Crystals of three elements and their computed minimum optical phonon frequency, mean nearest-neighbour distance and density

For 9 crystals of three elements, we calculated minimum optical phonon frequency, mean nearest-neighbour distance and density with PET-OMAD-S+D3(BJ) as implemented in UPET 0.3.1, and the results are collected below. Unlike the other columns, the mean atomic mass needs no calculation, since the formula fixes it.

```
crystal,min. optical phonon at Γ (cm⁻¹),mean nearest-neighbour distance (Å),density (g/cm³),mean atomic mass (u)
W4Te3Se5 (Cm),29.4,2.5614,10.264,126
Zn3Te2Se (Imm2),49.0,2.4777,5.846,88
SnBr2F2 (Cmmm),52.0,2.2327,3.947,63
CdZnS2 (P-4m2),65.5,2.3584,4.734,60
Ga3In2P5 (R3m),40.0,2.3807,4.569,59
Mg2ZnCl6 (C2/m),68.1,2.4535,2.929,36
Be2SeS (I-42d),153.5,2.1109,3.571,32
GaBN2 (P-4m2),329.4,1.6944,5.468,27
MgSiN2 (I-42d),293.4,1.8299,3.205,20
```

There is a clear tendency in the table for a higher mean atomic mass to come with a lower minimum optical phonon frequency. Look at SnBr2F2 and Ga3In2P5 to see that the rule is not strict: SnBr2F2 has a higher mean atomic mass (63 u against 59 u), but a higher minimum optical phonon frequency (52.0 cm⁻¹ against 40.0 cm⁻¹). For the minimum optical phonon frequency, the extremes are GaBN2 (329.4 cm⁻¹) and W4Te3Se5 (29.4 cm⁻¹).